This table holds band gap and effective hole mass for 11 crystals that contain aluminium. The values come from PBEsol calculations in SIESTA 5.4.2. The structures were relaxed beforehand with PBE.

| crystal | structure | band gap (eV) | hole mass (mₑ) |
|---|---|---|---|
| LaScAl2O6 | P-3m1 | 3.4 | 1.65 |
| ScAl2InO6 | R3 | 3.3 | 1.71 |
| YAl2BiO6 | R32 | 2.5 | 1.26 |
| Al3Ga4InN8 | Cm | 1.8 | 0.63 |
| Sc2AlGaIn2N6 | Pm | 1.5 | 0.65 |
| Al3AsP2 | Pmm2 | 1.2 | 0.41 |
| Al2GaIn3N6 | C2/m | 1.0 | 0.57 |
| Al6Ga2P7N | Cm | 0.5 | 0.48 |
| YScAlN3 | Imm2 | 0.5 | 0.38 |
| Sc2AlN3 | C2/c | 0.5 | 0.40 |
| Ti2AlNi2P | R3m | 0.4 | 0.73 |

The effective hole mass ranges from 0.38 mₑ for YScAlN3 to 1.71 mₑ for ScAl2InO6. The effective hole mass tends to be larger where the band gap is larger.

One exception: Al3AsP2 has a larger band gap than Ti2AlNi2P (1.2 eV against 0.4 eV), while its effective hole mass is smaller (0.41 mₑ against 0.73 mₑ). The effective hole mass averages 1.54 mₑ over the 3 crystals that contain oxygen and 0.53 mₑ over all others.